### Results for films with (111) faces: work function and mean nearest-neighbour distance

We calculated work function and mean nearest-neighbour distance for 14 films with (111) faces. The runs used PBEsol in SIESTA 5.4.2. Results are in the table.

```
crystal          crystal structure                     film  work function (eV)  mean nearest-neighbour distance (Å)
PdSe2(111)                    Pa-3                   10.9 Å                5.45                               2.5318
Au(111)                        fcc                   14.2 Å                5.37                               2.8916
Au2Pd3(111)                      –  11 Å, Au at the surface                5.28                               2.7387
CuAu3(111)              Cu3Au type                    6.9 Å                5.20                               2.7654
Co3Ni2Cu3(111)                   –   8 Å, Co at the surface                5.03                               2.4421
Ni(111)                        fcc                   18.0 Å                4.92                               2.4360
NiRu2(111)                       –  13 Å, Ni at the surface                4.70                               2.5548
Cd3Ge2(111)                      –  13 Å, Ge at the surface                4.25                               2.9835
In2Au(111)            antifluorite                   15.1 Å                3.94                               2.8478
Sn(111)                        fcc                    8.4 Å                3.60                               3.1786
CaCd3(111)                       –  13 Å, Ca at the surface                2.96                               3.1267
LaMgTi2(111)                     –   9 Å, Ti at the surface                2.74                               2.9516
Ca3La2Cd15(111)                  –  13 Å, La at the surface                2.58                               3.1085
La3Mg(111)                       –   9 Å, La at the surface                2.41                               3.4900
```

The trend is negative. Crystals whose work function is larger usually show a smaller mean nearest-neighbour distance. Au(111) and Ni(111) go against this. Au(111) has the larger work function (5.37 eV against 4.92 eV), yet its mean nearest-neighbour distance is larger: 2.8916 Å against 2.4360 Å. Compare also Au2Pd3(111) with Co3Ni2Cu3(111). The work function is larger for Au2Pd3(111) (5.28 eV) than for Co3Ni2Cu3(111) (5.03 eV). The mean nearest-neighbour distance does not follow. It is larger for Au2Pd3(111) (2.7387 Å) than for Co3Ni2Cu3(111) (2.4421 Å). The work function of PdSe2(111) is the largest in the set (5.45 eV). The work function of La3Mg(111) is the smallest (2.41 eV). Grouped by whether they contain lanthanum: mean work function is 2.58 eV for the 3 that do and 4.61 eV for those that do not.